## Maximum zone-centre phonon frequency without LO shift and transverse speed of sound of crystals that contain molybdenum: calculated values

The maximum zone-centre phonon frequency without LO shift and transverse speed of sound of 9 crystals that contain molybdenum were obtained from SevenNet-l3i5 calculations performed with SevenNet and are collected in the table.

| crystal | max. phonon at Γ, no LO shift (cm⁻¹) | transverse speed of sound (km/s) |
|---|---|---|
| Nb2AlCo7Mo3 (R3m) | 373.6 | 2.88 |
| Ti2WMoSi4 (Pmm2) | 399.6 | 2.96 |
| Zr2MoN3 (P-3m1) | 449.1 | 3.01 |
| WMoN2 (Pmma) | 552.3 | 3.25 |
| Al2Mo4CN (P-3m1) | 567.5 | 2.81 |
| TiMoC (P3m1) | 618.6 | 3.49 |
| NbMoN2 (P-6m2) | 681.9 | 3.14 |
| Cr2Mo2C3 (C2/m) | 710.3 | 3.04 |
| VMo2C3 (P-6m2) | 745.8 | 4.56 |

The extremes of the transverse speed of sound are given by VMo2C3 with 4.56 km/s at the upper end and by Al2Mo4CN with 2.81 km/s at the lower end. The transverse speed of sound and the maximum zone-centre phonon frequency without LO shift are found to rise together in most cases.

Not every pair fits. For Ti2WMoSi4 the transverse speed of sound is 2.96 km/s and the maximum zone-centre phonon frequency without LO shift is 399.6 cm⁻¹. For Al2Mo4CN they are 2.81 km/s and 567.5 cm⁻¹. The maximum zone-centre phonon frequency without LO shift of Ti2WMoSi4 is lower, although its transverse speed of sound is higher. An exception is likewise recorded for WMoN2 relative to Cr2Mo2C3. The higher transverse speed of sound belongs to WMoN2, at 3.25 km/s against 3.04 km/s, yet a maximum zone-centre phonon frequency without LO shift of 552.3 cm⁻¹ is obtained for WMoN2, which is lower than the 710.3 cm⁻¹ of Cr2Mo2C3.